We calculated the formation energy, maximum atomic spin moment and volume per atom of 18 crystals of three elements. The method was PBE+U. The program was VASP 6.6.1. The results are collected in the table below. Note the mean atomic mass in the table. It depends only on the formula and is not a calculation result.

```
crystal	formation energy (eV/atom)	mean atomic mass (u)	max. spin moment of an atom (μB)	volume per atom (Å³)
Y3FeO6 (Cmc2_1)	-3.435	41.9	4.17	13.58
Lu2Mn2O5 (Pbam)	-2.970	60.0	4.54	13.31
InNiF5 (Cmcm)	-2.491	38.4	1.86	14.87
LiV8O13 (P1)	-2.460	28.3	1.93	11.76
Cs2V5O13 (I4mm)	-2.422	36.4	0.98	19.86
KNi2F5 (Imma)	-2.409	31.4	1.85	14.74
CoPO4 (Pnma)	-2.082	25.7	3.10	11.66
FeHg2F6 (P-3m1)	-1.958	63.4	4.41	16.63
CrAg4F7 (F-43m)	-1.797	51.4	2.92	18.78
Rb4Ni2O5 (P2_1/c)	-1.252	49.0	1.96	19.56
Gd2Ir3Si5 (Ibam)	-0.958	103.2	6.90	16.94
Gd5Ga2As (Amm2)	-0.660	125.1	7.07	26.70
EuGa3Pd (Cmcm)	-0.629	93.5	6.72	20.48
Gd2ZnBi2 (Ibam)	-0.488	159.6	6.98	29.11
GdCd4Pd (Cmcm)	-0.328	118.9	6.96	23.19
NiAg6O4 (P6_3mc)	-0.239	70.0	1.95	14.86
Eu2NiHg10 (I4/mmm)	-0.145	182.2	6.76	26.55
Eu3CrB7 (Cmcm)	-0.069	53.0	6.66	12.73
```

The mean atomic mass and the maximum atomic spin moment tend to move together. Where the mean atomic mass is higher, the maximum atomic spin moment is usually larger too. A few crystals may not follow this. Be careful with this trend. For InNiF5, the mean atomic mass is 38.4 u and the maximum atomic spin moment is 1.86 μB. For CoPO4, the mean atomic mass is 25.7 u and the maximum atomic spin moment is 3.10 μB. Here the higher mean atomic mass comes with a maximum atomic spin moment that is smaller. The same kind of exception appears with NiAg6O4 and Y3FeO6. With 70.0 u, NiAg6O4 has the higher mean atomic mass of the two, since Y3FeO6 has 41.9 u. Its maximum atomic spin moment, however, is smaller. It is 1.95 μB for NiAg6O4 and 4.17 μB for Y3FeO6. The maximum atomic spin moment is largest for Gd5Ga2As. Its value is 7.07 μB. The maximum atomic spin moment is smallest for Cs2V5O13. Its value is 0.98 μB.